The 6 crystals that contain oxygen in this table are compared by density, volume per atom and effective electron mass. The calculations used PBE and were run in VASP 6.6.1.

```
crystal      structure  density (g/cm³)  volume per atom (Å³)  electron mass (mₑ)
ZrGeSn2O8         Pmm2             6.34                  11.5                0.21
Zn4SiSnO8        F-43m             5.73                  11.1                0.23
HfZnIn2O6          R-3             7.31                  12.9                0.29
K2La2Sn3O10     I4/mmm             5.63                  15.1                0.32
YAlSi2O7          C2/m             3.81                  11.3                0.50
KLi6BiO6          R-3m             4.14                  11.0                0.50
```

The density is highest for HfZnIn2O6 (7.31 g/cm³) and lowest for YAlSi2O7 (3.81 g/cm³). As a rule, a higher density goes with a smaller effective electron mass, though not in every case. The tendency does not hold for HfZnIn2O6 and ZrGeSn2O8. The density of HfZnIn2O6, 7.31 g/cm³, is higher than that of ZrGeSn2O8, 6.34 g/cm³, but its effective electron mass, 0.29 mₑ, is larger than the 0.21 mₑ of ZrGeSn2O8.